Here we collect 7 point defects in crystals that contain silicon and list their maximum atomic spin moment and gap between filled and empty levels. All values were calculated with TASK, using VASP. Keep in mind that the structures were not relaxed with the same method: the relaxation was done with HSE06.

```
crystal   crystal structure                        defect  max. spin moment of an atom (μB)  gap between filled and empty levels (eV)
SiO2                 P6_322    Br-doped, cell of 36 atoms                              0.22                                       2.3
HfSiO4             I4_1/amd    Rh-doped, cell of 48 atoms                              0.66                                       0.5
Si2SnN4                  Cc     O-doped, cell of 28 atoms                              0.33                                       0.8
Si3N4                  P31c    Re-doped, cell of 28 atoms                              0.88                                       0.9
MgSiN2               Pna2_1    Se-doped, cell of 32 atoms                              0.18                                       1.7
Bi2SiO5              Cmc2_1    Sb-doped, cell of 32 atoms                              0.23                                       1.0
CdSiSnO5               C2/c  Si vacancy, cell of 47 atoms                              0.42                                       0.2
```

If we sort the table by gap between filled and empty levels, Br-doped SiO2 comes out on top with 2.3 eV and the Si vacancy in CdSiSnO5 at the bottom with 0.2 eV. Here gap between filled and empty levels and maximum atomic spin moment tend to go in opposite directions: where the gap between filled and empty levels is larger, the maximum atomic spin moment is mostly smaller. The tendency does not hold everywhere. Take Re-doped Si3N4 and the Si vacancy in CdSiSnO5: Re-doped Si3N4 has the larger gap between filled and empty levels, 0.9 eV against 0.2 eV, but its maximum atomic spin moment of 0.88 μB is larger than the 0.42 μB of the Si vacancy in CdSiSnO5.